## Lattice parameter a, density and minimum optical phonon frequency of crystals with the spinel structure

This table gives 13 crystals with the spinel structure with their lattice parameter a, density and minimum optical phonon frequency, calculated in SevenNet with SevenNet-l3i5.

| crystal | a (Å) | density (g/cm³) | min. optical phonon at Γ (cm⁻¹) |
|---|---|---|---|
| ZnGa2O4 | 8.4586 | 5.901 | 115 |
| Ti2FeS4 | 10.0068 | 3.710 | 48 |
| Na2WO4 | 9.2769 | 4.889 | 82 |
| ZnAl2O4 | 8.1772 | 4.454 | 185 |
| MnGa2O4 | 8.5829 | 5.429 | 114 |
| Li2WO4 | 8.5989 | 5.468 | 88 |
| Sc2ZnO4 | 8.8058 | 4.266 | 110 |
| Mn2NiTe4 | 11.0103 | 6.758 | 45 |
| Al2CuSe4 | 10.5483 | 4.905 | 77 |
| Ti2GeO4 | 8.8210 | 4.497 | -240 |
| Cr2GeO4 | 8.7762 | 4.729 | 129 |
| LiCu2F4 | 8.7084 | 4.225 | -132 |
| ZnIn2O4 | 9.0609 | 6.411 | 74 |

- Mn2NiTe4 has the highest density at 6.758 g/cm³. Ti2FeS4 has the lowest density at 3.710 g/cm³.
- Density and lattice parameter a are not clearly related here.
- Series with one element going down its group: ZnAl2O4 4.454 g/cm³, ZnGa2O4 5.901 g/cm³, ZnIn2O4 6.411 g/cm³. Density rises at each step.

Imaginary frequencies are written as negative values here. Any such value means the structure is not stable in this form.